The table lists the change in volume per atom, distance to the site's neighbours and gap between filled and empty levels of 6 point defects in crystals that contain lithium. The values were calculated with r2SCAN+D4 in the unnamed plane-wave code.

| crystal | crystal structure | defect | change in volume (%) | mean distance to neighbours (Å) | gap between filled and empty levels (eV) |
|---|---|---|---|---|---|
| LiC2O2 | C2/m | P-doped, cell of 50 atoms | 3.339 | 1.5165 | 1.160 |
| Li4HN | I4_1/a | O-doped, cell of 60 atoms | −0.359 | 2.0562 | 0.000 |
| LiAuS | Fddd | Zn-doped, cell of 24 atoms | −0.469 | 2.3710 | 0.000 |
| LiO | P6_3/mmc | Be-doped, cell of 32 atoms | 1.606 | 1.8871 | 1.104 |
| LiAlO2 | P4_12_12 | 12.5% Mg | 3.172 | 1.9996 | 0.000 |
| Li2O | antifluorite | Cd-doped, cell of 48 atoms | 5.948 | 2.2845 | 0.601 |

Crystals with a larger gap between filled and empty levels mostly have a smaller distance to the site's neighbours. Cd-doped Li2O goes against this tendency when set beside LiAlO2 with 12.5% Mg. Its gap between filled and empty levels is larger (0.601 eV against 0.000 eV). Its distance to the site's neighbours is larger (2.2845 Å against 1.9996 Å).